**Calculated density of states near the Fermi level and maximum atomic spin moment of crystals that contain manganese**

Calculated values of the density of states near the Fermi level and maximum atomic spin moment are reported for 8 crystals that contain manganese. Quantum ESPRESSO 7.5 was used throughout, with WC as the method. The crystal structures had been relaxed beforehand with PBE.

| crystal | DOS within 0.2 eV of the Fermi level (states/eV per atom) | max. spin moment of an atom (μB) |
|---|---|---|
| MnB2 (P6/mmm) | 0.33 | 1.7 |
| Mn2ZnAl4Ni (Pmmm) | 0.43 | 2.4 |
| Mn2Al4NiHg (Pmmm) | 0.49 | 2.5 |
| MnFeCo3Ni3 (P4mm) | 1.01 | 3.0 |
| MnFeNi6 (P4/mmm) | 0.72 | 3.3 |
| MnFeNi3Pt3 (P4mm) | 0.72 | 3.5 |
| MnFeNi3Pd3 (P4mm) | 0.70 | 3.5 |
| MnFePt6 (P4/mmm) | 0.81 | 3.8 |

On the whole, crystals with a higher density of states near the Fermi level are found to have a larger maximum atomic spin moment. Contrary to this tendency, MnFeCo3Ni3 has a higher density of states near the Fermi level than MnFeNi3Pt3 (1.01 states/eV per atom against 0.72 states/eV per atom), while its maximum atomic spin moment is smaller (3.0 μB against 3.5 μB). The mean density of states near the Fermi level amounts to 0.79 states/eV per atom for the 5 crystals that contain iron and to 0.42 states/eV per atom for the others.